### Comparison of gap between filled and empty levels and outward shift of the neighbours across tellurium vacancies

The table lists the gap between filled and empty levels and outward shift of the neighbours of 16 tellurium vacancies, calculated with PBEsol in Quantum ESPRESSO 7.5.

| crystal | crystal structure | defect | gap between filled and empty levels (eV) | mean outward shift of neighbours (Å) |
|---|---|---|---|---|
| CdHg2Te3 | P3m1 | Te vacancy (next to 1 Cd and 3 Hg), cell of 23 atoms | 0.30 | -0.659 |
| Zn2CdHg3Te6 | P3m1 | Te vacancy (site 6 of 6), cell of 35 atoms | 0.15 | -0.484 |
| YInTeSe | R3m | Te vacancy, cell of 27 atoms | 0.69 | -0.478 |
| CdHg3Te4 | P-43m | Te vacancy, cell of 31 atoms | 0.34 | -0.460 |
| Zn5Te4Se | Cm | Te vacancy (site 2 of 4), cell of 29 atoms | 1.15 | -0.386 |
| Zn6Te5Se | P31m | Te vacancy (site 1 of 2), cell of 35 atoms | 0.98 | -0.354 |
| Cd3HgTe2Se2 | P3m1 | Te vacancy (next to 1 Cd and 3 Hg), cell of 31 atoms | 0.06 | -0.351 |
| Mg2Cd2Te3S | Pmm2 | Te vacancy (site 2 of 2), cell of 31 atoms | 1.51 | -0.274 |
| KInTe2 | I4/mcm | Te vacancy, cell of 31 atoms | 0.76 | -0.251 |
| Zn2HgTe2Se | I-4m2 | Te vacancy, cell of 29 atoms | 0.57 | -0.244 |
| Mg3Zn5Te8 | Pmm2 | Te vacancy (site 5 of 5), cell of 31 atoms | 1.11 | -0.181 |
| MgCdHgTe3 | Imm2 | Te vacancy (next to 2 Cd and 2 Mg), cell of 29 atoms | 0.95 | -0.177 |
| Li2Cu2TeSe | P4mm | Te vacancy, cell of 23 atoms | 0.74 | -0.125 |
| Na4Ag4Te2SeS | I4mm | Te vacancy, cell of 23 atoms | 0.52 | -0.096 |
| MgPbTeSe | R3m | Te vacancy, cell of 27 atoms | 0.44 | -0.089 |
| ZrHfTe2Se2 | P2/m | Te vacancy, cell of 23 atoms | 0.00 | 0.325 |

At the two ends of the range in outward shift of the neighbours stand the Te vacancy in ZrHfTe2Se2, with 0.325 Å, and the Te vacancy in CdHg2Te3, with -0.659 Å. No clear relation between outward shift of the neighbours and gap between filled and empty levels is apparent in this table.